For 9 films that contain carbon, we report the ionisation energy and electron affinity as obtained from calculations with PBE, run in CP2K. The geometries come from an earlier relaxation with PBEsol and were kept as they were for the present calculations.

```json
[
  {"crystal": "Si2Ge3C(010)", "crystal structure": "Cm", "film": "7.2 Å", "ionisation energy (eV)": 4.89, "electron affinity (eV)": 4.7},
  {"crystal": "Si3GeC(010)", "crystal structure": "Cm", "film": "7.1 Å", "ionisation energy (eV)": 4.78, "electron affinity (eV)": 4.7},
  {"crystal": "VAlC2(11-20)", "crystal structure": "R3m", "film": "6.5 Å", "ionisation energy (eV)": 4.44, "electron affinity (eV)": 3.9},
  {"crystal": "Si2PbC3(11-20)", "crystal structure": "P3m1", "film": "8.2 Å", "ionisation energy (eV)": 3.96, "electron affinity (eV)": 3.9},
  {"crystal": "Ge3C(11-20)", "crystal structure": "P3m1", "film": "7.2 Å", "ionisation energy (eV)": 4.43, "electron affinity (eV)": 4.3},
  {"crystal": "HfSiC2(11-20)", "crystal structure": "R3m", "film": "9.9 Å", "ionisation energy (eV)": 3.71, "electron affinity (eV)": 2.9},
  {"crystal": "Si4GeC(100)", "crystal structure": "Imm2", "film": "3.6 Å", "ionisation energy (eV)": 4.38, "electron affinity (eV)": 4.1},
  {"crystal": "Y4TeSeC2(11-20)", "crystal structure": "–", "film": "7 Å, Te at the surface", "ionisation energy (eV)": 3.64, "electron affinity (eV)": 2.9},
  {"crystal": "Ga2CO(11-20)", "crystal structure": "R3m", "film": "8.2 Å", "ionisation energy (eV)": 5.00, "electron affinity (eV)": 4.9}
]
```

Across the table, crystals with a higher ionisation energy tend to have a larger electron affinity as well, although the trend is not strict. One departure from this trend is VAlC2(11-20): its ionisation energy of 4.44 eV is higher than that of Si4GeC(100) (4.38 eV), yet its electron affinity, 3.9 eV, is smaller than the 4.1 eV of Si4GeC(100).